Here are the calculated ionisation energy, electron affinity, surface energy and band gap for 11 films that contain silicon, obtained with PBE in VASP.

| crystal | crystal structure | film | ionisation energy (eV) | electron affinity (eV) | surface energy (J/m²) | band gap (eV) |
|---|---|---|---|---|---|---|
| TiPdSi2(010) | Pmc2_1 | 4.8 Å | 4.68 | 4.45 | 1.17 | 0.235 |
| Si2Ge2SnC(010) | Cm | 3.7 Å | 4.80 | 4.06 | 0.58 | 0.742 |
| MgSiSb2(010) | Pna2_1 | 13.5 Å | 4.86 | 4.08 | 0.38 | 0.788 |
| Si3C(100) | Fmm2 | 8.5 Å | 4.88 | 4.47 | 1.16 | 0.417 |
| MgSiAs2(010) | Pna2_1 | 4.2 Å | 5.53 | 4.14 | 0.48 | 1.398 |
| ZnSiN2(11-20) | R3m | 6.2 Å | 5.63 | 4.24 | 1.01 | 1.389 |
| SiSe2(110) | I-42d | 12.1 Å | 6.18 | 4.20 | 0.45 | 1.981 |
| Ga2SiGeO7(010) | Cm | 12.2 Å | 7.21 | 5.31 | 1.37 | 1.904 |
| SiO2(001) | P4_32_12 | 5.3 Å | 7.95 | 4.59 | 1.91 | 3.351 |
| SnSiO4(110) | C222_1 | 5.3 Å | 8.23 | 5.60 | 0.39 | 2.632 |
| SiGeO4(110) | I4_1md | 6.5 Å | 8.45 | 5.62 | 0.81 | 2.833 |

In most cases, the crystal with the higher ionisation energy also has the larger band gap. An exception is Si3C(100): its ionisation energy is higher than that of Si2Ge2SnC(010) (4.88 eV against 4.80 eV), yet its band gap is smaller (0.417 eV against 0.742 eV). The band gap ranges from 0.235 eV for TiPdSi2(010) to 3.351 eV for SiO2(001).